## Table of volume per atom and density for crystals of space group C222

This table covers 10 crystals of space group C222. Its columns give the volume per atom and density. The numbers come from LDA calculations run in VASP 6.6.1.

```
crystal    volume per atom (Å³)  density (g/cm³)
Ti3SnO8                   11.76              4.6
Ti8CN3                    12.26              4.9
CdHg2Te3                  33.45              7.4
SrLa3Si8                  20.86              4.8
HfTi3O8                   11.69              5.3
Nb8CN5                    11.61              8.4
NbW3O8                    10.70             10.0
NiAuSn8                   22.92              8.7
Ta4Al11Ru                 15.19              7.7
Ta4Al11Ni                 15.03              7.5
```

The density and the volume per atom do not follow each other in any clear way. Knowing one does not tell you the other in this table. Density equals mean atomic mass divided by volume per atom. The factor 1.6605 turns u per Å³ into g/cm³. Let us start with the volume per atom. CdHg2Te3 has the largest volume per atom in the table, at 33.45 Å³. NbW3O8 has the smallest, at 10.70 Å³. Compare CdHg2Te3 and Ta4Al11Ni. Their density is almost the same, 7.4 g/cm³ and 7.5 g/cm³. Their volume per atom is clearly different, 33.45 Å³ and 15.03 Å³. Take the 3 crystals that contain oxygen. Their volume per atom averages 11.38 Å³. The other crystals average 18.76 Å³.